For 14 crystals of four elements we calculated the longitudinal speed of sound, Poisson's ratio and shear modulus with SevenNet-l3i5, using SevenNet, and collected the results in the table below.

| crystal | structure | longitudinal speed of sound (km/s) | Poisson's ratio | shear modulus (GPa) |
|---|---|---|---|---|
| Sr2SiGeO6 | P4/mmm | 7.654 | 0.238 | 115 |
| CsLuSeS | P2_1/m | 3.419 | 0.259 | 22 |
| Ba3SrMn4O12 | P-3m1 | 5.636 | 0.264 | 58 |
| Al2Ga3InN6 | Pm | 7.208 | 0.279 | 85 |
| Hf4TiCN4 | R3m | 5.964 | 0.285 | 128 |
| TiPbSeO2 | P4/mmm | 4.815 | 0.285 | 51 |
| Al2Ga4PN5 | P1 | 6.982 | 0.288 | 69 |
| Rb2Cd8As3P3 | P2/m | 3.036 | 0.295 | 14 |
| Nb3VCN3 | P3m1 | 8.338 | 0.309 | 143 |
| Mg6Te4SeS | P3 | 3.979 | 0.324 | 14 |
| Ti2Ni2SiGe | Pmn2_1 | 6.170 | 0.333 | 61 |
| AlGaIn2Se6 | P-6m2 | 3.733 | 0.365 | 15 |
| MgZnCdO3 | P1 | 5.520 | 0.365 | 33 |
| Na6ZnAlSn | C2/m | 3.065 | 0.401 | 4 |

The shear modulus ranges from 4 GPa for Na6ZnAlSn to 143 GPa for Nb3VCN3. Across the table, a higher shear modulus tends to go with a higher longitudinal speed of sound. CsLuSeS and Mg6Te4SeS go against this tendency. CsLuSeS has the higher shear modulus of the two (22 GPa against 14 GPa), yet its longitudinal speed of sound (3.419 km/s) is lower than that of Mg6Te4SeS (3.979 km/s). Likewise, the shear modulus of Hf4TiCN4 (128 GPa) is higher than the shear modulus of Al2Ga3InN6 (85 GPa), whereas the longitudinal speed of sound of Hf4TiCN4 (5.964 km/s) is lower than that of Al2Ga3InN6 (7.208 km/s). Of the crystals in the table, 4 contain nitrogen. Their shear modulus averages 106 GPa, while the other crystals average 39 GPa.